# Summary of volume per atom and degree of spin polarisation near the Fermi level in crystals of three elements

Below are 9 crystals of three elements with their volume per atom and degree of spin polarisation near the Fermi level, all computed at the PBEsol level using VASP.

| crystal | volume per atom (Å³) | degree of spin polarisation (%) |
|---|---|---|
| TiMnN2 (P6_3/mmc) | 8.697 | 9.2 |
| Co2Cu2Ru (I4/mmm) | 11.492 | 33.8 |
| TaCo4W (F-43m) | 11.896 | 9.6 |
| Fe2CoRh (Cmmm) | 11.964 | 61.6 |
| HfCrC (P3m1) | 12.539 | 20.8 |
| CoCuAu2 (C2/m) | 14.306 | 72.2 |
| TbZn2Al (Heusler) | 17.638 | 83.2 |
| SmRuSi (P4/nmm) | 19.661 | 90.8 |
| Tl2MoCl6 (Fm-3m) | 25.289 | 100.0 |

Looking across the table, degree of spin polarisation near the Fermi level and volume per atom mostly move together, a higher degree of spin polarisation near the Fermi level usually meaning a larger volume per atom. Co2Cu2Ru runs against this trend: its degree of spin polarisation near the Fermi level is higher than that of TaCo4W (33.8 % against 9.6 %), yet its volume per atom, at 11.492 Å³, is smaller than the 11.896 Å³ of TaCo4W. In this set, the volume per atom is largest for Tl2MoCl6 (25.289 Å³) and smallest for TiMnN2 (8.697 Å³).